The following table contains calculated electron affinity and band gap for 8 single layers. All calculations used SCAN and were run in GPAW 26.7.0. The structures employed here were taken from earlier relaxations performed with rev-vdW-DF2.

| crystal | electron affinity (eV) | band gap (eV) |
|---|---|---|
| PtSnSe4 | 4.662 | 1.101 |
| BSb | 4.189 | 0.464 |
| MoTe2 | 3.760 | 1.213 |
| WTe2 | 3.588 | 1.193 |
| GeSe | 3.386 | 1.249 |
| Ge2SeS | 3.315 | 1.480 |
| InBr | 2.449 | 2.899 |
| BN | 0.842 | 5.245 |

PtSnSe4 shows the largest electron affinity of all entries, 4.662 eV. At the other end of the range lies BN, with 0.842 eV. In most cases, a crystal whose band gap is larger has an electron affinity that is smaller. The trend does not hold for PtSnSe4 and BSb. The band gap is larger for PtSnSe4 (1.101 eV) than for BSb (0.464 eV), but the electron affinity of PtSnSe4, 4.662 eV, is larger than the 4.189 eV of BSb.